Calculations with HISS in the unnamed plane-wave code give the Fermi velocity, density and mean nearest-neighbour distance listed below for 7 elemental crystals.

```
crystal  structure  mean Fermi velocity (×10⁵ m/s)  density (g/cm³)  mean nearest-neighbour distance (Å)
Rh          I4/mmm                            10.3           12.478                                2.616
Ir          I4/mmm                            12.3           22.330                                2.622
Pt          I4/mmm                             8.7           21.398                                2.702
Nb             bcc                             6.7            8.645                                2.851
Nb             hcp                             5.8            8.396                                2.856
Ti             hcp                             4.5            4.652                                2.861
Ru             hcp                             8.5           12.898                                2.607
```

On the whole, a higher density goes together with a higher Fermi velocity in this table. The tendency does not hold for every pair. For Pt, the density is higher than for Rh (21.398 g/cm³ and 12.478 g/cm³), but the Fermi velocity is lower (8.7 ×10⁵ m/s and 10.3 ×10⁵ m/s).